The table below collects the formation energy and mean nearest-neighbour distance for 8 crystals of space group Ama2, computed with PBEsol in SIESTA. Keep in mind that the mean atomic mass is not an output of the calculations, because the formula fixes it.

| crystal | formation energy (eV/atom) | mean nearest-neighbour distance (Å) | mean atomic mass (u) |
|---|---|---|---|
| SrCu2SnSe4 | -0.6932 | 2.5530 | 81 |
| SrCu2PbSe4 | -0.6277 | 2.5670 | 92 |
| LaMoP3 | -0.3871 | 2.4511 | 66 |
| In2CuAgSe4 | -0.3123 | 2.4819 | 90 |
| NbV2Ga | -0.1663 | 2.4806 | 66 |
| TaMnZn | -0.1265 | 2.4192 | 100 |
| NbV2Zn | -0.0066 | 2.4711 | 65 |
| VMnZn | 0.0325 | 2.3055 | 57 |

Nothing in the table has a mean nearest-neighbour distance above that of SrCu2PbSe4, 2.5670 Å, or below that of VMnZn, 2.3055 Å. On the whole, formation energy and mean nearest-neighbour distance pull in opposite directions, in the sense that crystals whose formation energy is higher mostly have a smaller mean nearest-neighbour distance. Take NbV2Ga and LaMoP3, though. The formation energy of NbV2Ga is higher, -0.1663 eV/atom to -0.3871 eV/atom, but its mean nearest-neighbour distance, at 2.4806 Å, is larger than the 2.4511 Å of LaMoP3.